### Calculated outward shift of the neighbours, maximum shift of a host atom and maximum gap near the Fermi level, point defects in crystals that contain aluminium

Here we collect outward shift of the neighbours, maximum shift of a host atom and maximum gap near the Fermi level of 10 point defects in crystals that contain aluminium, each value calculated with PBE using VASP 6.6.1.

\begin{tabular}{lrrrrr}
\hline
crystal & crystal structure & defect & mean outward shift of neighbours (Å) & max. shift of a host atom (Å) & max. gap near the Fermi level (eV) \\
\hline
GaAl3N4 & Pm & Al-on-Ga antisite, cell of 32 atoms & -0.05 & 0.061 & 3.5 \\
Mg2Al3GaO8 & C2/m & Al vacancy (4-fold site), cell of 27 atoms & 0.19 & 0.264 & 3.0 \\
AlGa3O6 & R3 & Ga-on-Al antisite, cell of 40 atoms & 0.06 & 0.073 & 2.9 \\
AlInO3 & C2/m & Al-on-In antisite, cell of 30 atoms & -0.18 & 0.246 & 2.3 \\
AlGaIn2O6 & R3 & O vacancy (site 1 of 2), cell of 39 atoms & -0.03 & 0.409 & 1.4 \\
GaAlP2 & R3m & P vacancy (next to 1 Al and 3 Ga), cell of 27 atoms & -0.18 & 0.191 & 1.2 \\
AlIn5P6 & Pm & Al-on-In antisite (site 1 of 5), cell of 24 atoms & -0.13 & 0.154 & 0.8 \\
AlGa2In3P6 & P3m1 & Al-on-In antisite (site 3 of 3), cell of 36 atoms & -0.15 & 0.178 & 0.8 \\
GaAlAs2 & R3m & As-on-Al antisite, cell of 28 atoms & 0.14 & 0.153 & 0.4 \\
YScAlN3 & P3m1 & Y-on-Sc antisite, cell of 24 atoms & 0.06 & 0.082 & 0.4 \\
\hline
\end{tabular}

The outward shift of the neighbours does not follow the maximum shift of a host atom in any clear way here. Among these crystals, the O vacancy in AlGaIn2O6 shows the largest maximum shift of a host atom (0.409 Å), while the Al-on-Ga antisite in GaAl3N4 shows the smallest (0.061 Å).